For 10 films with (001) faces, the table gives the surface energy and mean nearest-neighbour distance, as calculated with PBEsol in VASP.

```
crystal       crystal structure    film  surface energy (J/m²)  mean nearest-neighbour distance (Å)
RbCl(001)             rock salt  16.3 Å                   0.12                                3.252
CdS(001)              rock salt  16.2 Å                   0.38                                2.666
SrIn2Pt(001)               Cmcm   3.9 Å                   1.02                                2.824
GaAu(001)                  Pnma  12.6 Å                   1.07                                2.593
ZrO2(001)              P4_2/mnm   6.5 Å                   1.52                                1.954
Cu(001)                     fcc   3.6 Å                   1.79                                2.459
Pd(001)                     fcc  13.6 Å                   1.89                                2.726
Zr2N2O(001)                Pnma  16.8 Å                   2.15                                2.126
W(001)                    Pm-3n   3.1 Å                   3.66                                2.419
Hf2TiC3(001)               Immm   4.8 Å                   3.94                                2.187
```

The surface energy tends to be lower where the mean nearest-neighbour distance is larger. An exception: the mean nearest-neighbour distance of W(001) is larger than that of ZrO2(001) (2.419 Å against 1.954 Å), but its surface energy is higher (3.66 J/m² against 1.52 J/m²).

Mean nearest-neighbour distance: maximum 3.252 Å (RbCl(001)), minimum 1.954 Å (ZrO2(001)). Though Cu(001) and W(001) differ little in mean nearest-neighbour distance (2.459 Å against 2.419 Å), their surface energies differ clearly (1.79 J/m² against 3.66 J/m²).